**Density of states near the Fermi level and Fermi velocity of crystals that contain copper**

Here we compare density of states near the Fermi level and Fermi velocity for 6 crystals that contain copper. The values come from calculations with RPBE, run in Quantum ESPRESSO. Each crystal structure was first relaxed with PBE, then used in these calculations. Unlike the other values, the mean atomic mass is not computed. It is read off the formula.

```json
[
  {"crystal": "Co2Cu (CdI2 type)", "mean atomic mass (u)": 60, "DOS within 0.2 eV of the Fermi level (states/eV per atom)": 0.67, "mean Fermi velocity (×10⁵ m/s)": 4.1},
  {"crystal": "NiCuRu (I4mm)", "mean atomic mass (u)": 74, "DOS within 0.2 eV of the Fermi level (states/eV per atom)": 1.28, "mean Fermi velocity (×10⁵ m/s)": 2.7},
  {"crystal": "Ga2Cu (CdI2 type)", "mean atomic mass (u)": 68, "DOS within 0.2 eV of the Fermi level (states/eV per atom)": 0.28, "mean Fermi velocity (×10⁵ m/s)": 10.5},
  {"crystal": "AlCu2Pt (Cmmm)", "mean atomic mass (u)": 87, "DOS within 0.2 eV of the Fermi level (states/eV per atom)": 0.38, "mean Fermi velocity (×10⁵ m/s)": 6.5},
  {"crystal": "Al2Cu (CdI2 type)", "mean atomic mass (u)": 39, "DOS within 0.2 eV of the Fermi level (states/eV per atom)": 0.27, "mean Fermi velocity (×10⁵ m/s)": 9.4},
  {"crystal": "In2Cu (CdI2 type)", "mean atomic mass (u)": 98, "DOS within 0.2 eV of the Fermi level (states/eV per atom)": 0.35, "mean Fermi velocity (×10⁵ m/s)": 11.0}
]
```

In most cases, the density of states near the Fermi level is lower when the Fermi velocity is higher. This is a tendency, not a law. One exception is In2Cu compared with Al2Cu. The Fermi velocity of In2Cu is higher (11.0 ×10⁵ m/s against 9.4 ×10⁵ m/s). Its density of states near the Fermi level, 0.35 states/eV per atom, is still higher than the 0.27 states/eV per atom of Al2Cu.

Of all the crystals here, In2Cu has the highest Fermi velocity. Its value is 11.0 ×10⁵ m/s. The lowest Fermi velocity is that of NiCuRu, 2.7 ×10⁵ m/s. In the series Al2Cu 9.4 ×10⁵ m/s, Ga2Cu 10.5 ×10⁵ m/s, In2Cu 11.0 ×10⁵ m/s, only one element is replaced, down the same group. The Fermi velocity grows step by step.